For 8 films that contain iridium, density of states near the Fermi level and surface energy were computed using PBEsol in VASP, and the results are collected below.

| crystal | crystal structure | film | DOS within 0.2 eV of the Fermi level (states/eV per atom) | surface energy (J/m²) |
|---|---|---|---|---|
| NbIrSi(100) | Pnma | 12.8 Å | 0.4 | 3.344 |
| VIr(110) | P4/mmm | 9.6 Å | 1.1 | 3.322 |
| CdIr4(10-11) | R-3m | 4.7 Å | 1.3 | 2.413 |
| Al5Ni2IrRu2(110) | P4mm | 6.3 Å | 0.6 | 2.196 |
| Co2AgIr(110) | Pmmm | 4.3 Å | 1.2 | 1.945 |
| CuIr2(101) | I4/mcm | 3.5 Å | 1.1 | 1.682 |
| MgIr2Si(110) | Heusler | 8.4 Å | 0.5 | 1.581 |
| CeIr2P2(100) | P4/nmm | 8.2 Å | 1.1 | 1.524 |

At 1.3 states/eV per atom, the density of states near the Fermi level of CdIr4(10-11) is the highest in the set, while NbIrSi(100) sits at the bottom with 0.4 states/eV per atom. Within this set, the surface energy cannot be read off from the density of states near the Fermi level.